A table of elastic constant C11, lattice parameter a, elastic constant C12 and density for crystals with the bcc structure

Here we look at 13 crystals with the bcc structure. Their elastic constant C11, lattice parameter a, elastic constant C12 and density, as listed below, are results of calculations with PET-OMat-S, performed in UPET 0.3.1.

```
crystal  C11 (GPa)   a (Å)  C12 (GPa)  density (g/cm³)
W           490.42  3.1859      194.3             18.9
Ni          155.72  2.7875      221.9              9.0
Mg           32.50  3.5646       35.8              1.8
Nb          219.53  3.3196      144.8              8.4
Bi           29.42  4.0226       51.6             10.7
Ag           84.31  3.2961       90.9             10.0
Au          139.18  3.3022      140.6             18.2
Na            8.94  4.1959        7.4              1.0
Cu          135.27  2.8716      148.7              8.9
Ta          226.24  3.3171      167.9             16.5
Mn          108.56  2.8281      113.9              8.1
Li           13.96  3.4286       12.7              0.6
V           236.14  2.9952      130.8              6.3
```

The table suggests a connection between elastic constant C11 and elastic constant C12. Crystals with a higher elastic constant C11 usually show a higher elastic constant C12 as well. The trend does not hold for V and Ni. Although the elastic constant C11 of V is higher (236.14 GPa compared with 155.72 GPa), its elastic constant C12 of 130.8 GPa is lower than the 221.9 GPa of Ni. Among these crystals, the elastic constant C12 is highest for Ni and lowest for Na, with values of 221.9 GPa and 7.4 GPa respectively.